## Minimum optical phonon frequency, mean nearest-neighbour distance and Fermi velocity of crystals of space group R-3m

The minimum optical phonon frequency, mean nearest-neighbour distance and Fermi velocity reported here for 7 crystals of space group R-3m are calculated values. I obtained them with PBE, as implemented in the unnamed plane-wave code, and list them in the table.

| crystal | min. optical phonon at Γ (cm⁻¹) | mean nearest-neighbour distance (Å) | mean Fermi velocity (×10⁵ m/s) |
|---|---|---|---|
| Hg2AsBr | 15.5 | 2.9065 | 6.1 |
| SnPb | 31.4 | 3.4733 | 12.7 |
| AlInTe2 | 49.7 | 2.9824 | 6.9 |
| TaNbC2 | 95.7 | 2.2348 | 7.3 |
| ZrMoN2 | 102.7 | 2.2272 | 4.8 |
| TiWN2 | 119.3 | 2.1314 | 6.0 |
| TiMoN2 | 123.2 | 2.1219 | 5.2 |

Crystals with a higher Fermi velocity tend to have a larger mean nearest-neighbour distance as well, although the trend is not strict. An exception is TaNbC2: its Fermi velocity of 7.3 ×10⁵ m/s is higher than that of Hg2AsBr (6.1 ×10⁵ m/s), but its mean nearest-neighbour distance is smaller, 2.2348 Å compared with 2.9065 Å. In this set, the Fermi velocity is highest for SnPb and lowest for ZrMoN2, at 12.7 ×10⁵ m/s and 4.8 ×10⁵ m/s respectively. Of the crystals in the table, 3 contain nitrogen. Their Fermi velocity averages 5.3 ×10⁵ m/s, against 8.2 ×10⁵ m/s for all others. I find a clear difference in mean nearest-neighbour distance between Hg2AsBr and TiWN2, 2.9065 Å against 2.1314 Å, even though their Fermi velocities are close at 6.1 ×10⁵ m/s and 6.0 ×10⁵ m/s.